The density, mean nearest-neighbour distance and formation energy of crystals that contain lanthanum from calculation

We calculated the density, mean nearest-neighbour distance and formation energy of 12 crystals that contain lanthanum with PBE in VASP. The table collects the results.

```
crystal     structure  density (g/cm³)  mean nearest-neighbour distance (Å)  formation energy (eV/atom)
CsKLaAgCl6      F-43m            3.129                                 2.98                      -1.858
LaGa3B4O12        R32            4.716                                 1.52                      -2.369
LaAl2C         P6_222            4.813                                 2.37                      -0.019
LaScO3           Pmm2            5.066                                 2.19                      -3.250
La2TiS2N2       P-6m2            5.164                                 2.43                      -1.220
CaLa5            C2/m            5.367                                 3.70                       0.029
NaSrLaTeO6      F-43m            5.777                                 2.14                      -2.178
LaScGa2O6      P4/mmm            6.095                                 2.07                      -2.317
La4N2O3          Pnnm            6.579                                 2.41                      -2.432
LaZnNi          P-62m            7.231                                 2.77                      -0.394
La2SnPbO6        I4/m            7.288                                 2.18                      -2.221
LaCo2Ge2       I4/mmm            7.733                                 2.53                      -0.586
```

CaLa5 has the highest formation energy in the table (0.029 eV/atom), and LaScO3 has the lowest formation energy (-3.250 eV/atom). Where the formation energy is higher, the mean nearest-neighbour distance is mostly larger as well.

Compared with CsKLaAgCl6, LaAl2C has the higher formation energy (-0.019 eV/atom against -1.858 eV/atom), yet its mean nearest-neighbour distance is smaller, at 2.37 Å against 2.98 Å. NaSrLaTeO6 and La4N2O3 also run counter to the trend, with formation energy values of -2.178 eV/atom and -2.432 eV/atom but mean nearest-neighbour distance values of 2.14 Å and 2.41 Å, respectively, i.e., a higher formation energy but a smaller mean nearest-neighbour distance for NaSrLaTeO6.

Volumes from PBE are typically slightly larger than measured ones, which makes the densities slightly too low. These calculations do not show whether all of these crystals can be made, and some exist only on paper.